**Calculated longitudinal speed of sound and Young's modulus of crystals that contain germanium**

This table contains 12 crystals that contain germanium and their longitudinal speed of sound and Young's modulus, each calculated with SevenNet-0 in SevenNet 0.13.0.

<table>
<tr><th>crystal</th><th>longitudinal speed of sound (km/s)</th><th>Young's modulus (GPa)</th></tr>
<tr><td>Ti4Ni3PtGe4 (P-43m)</td><td>4.91</td><td>87.1</td></tr>
<tr><td>Mg2SiGeO6 (Cm)</td><td>7.15</td><td>161.4</td></tr>
<tr><td>GeC (zinc blende)</td><td>7.14</td><td>242.1</td></tr>
<tr><td>Si4GeSn3 (R3)</td><td>3.96</td><td>40.8</td></tr>
<tr><td>Co3Ni5Si3Ge5 (Pm)</td><td>5.19</td><td>103.7</td></tr>
<tr><td>Cu4SiGeO8 (I-4m2)</td><td>4.95</td><td>92.7</td></tr>
<tr><td>Si2GeSnO8 (C2/m)</td><td>8.74</td><td>335.9</td></tr>
<tr><td>Rh2SiGe (P2_1/c)</td><td>4.51</td><td>90.4</td></tr>
<tr><td>Pd6Si2Ge (P-62c)</td><td>4.54</td><td>72.4</td></tr>
<tr><td>Ge4Te2SeS (C2/m)</td><td>4.39</td><td>90.3</td></tr>
<tr><td>Si5Ge3 (P-43m)</td><td>6.04</td><td>93.5</td></tr>
<tr><td>Si7Ge4C (Cm)</td><td>5.76</td><td>83.6</td></tr>
</table>

The longitudinal speed of sound is mostly higher where the Young's modulus is higher, though not in every case. The tendency does not hold for Rh2SiGe and Si7Ge4C. Although Rh2SiGe has the higher Young's modulus, 90.4 GPa compared with 83.6 GPa, its longitudinal speed of sound of 4.51 km/s is lower than the 5.76 km/s of Si7Ge4C.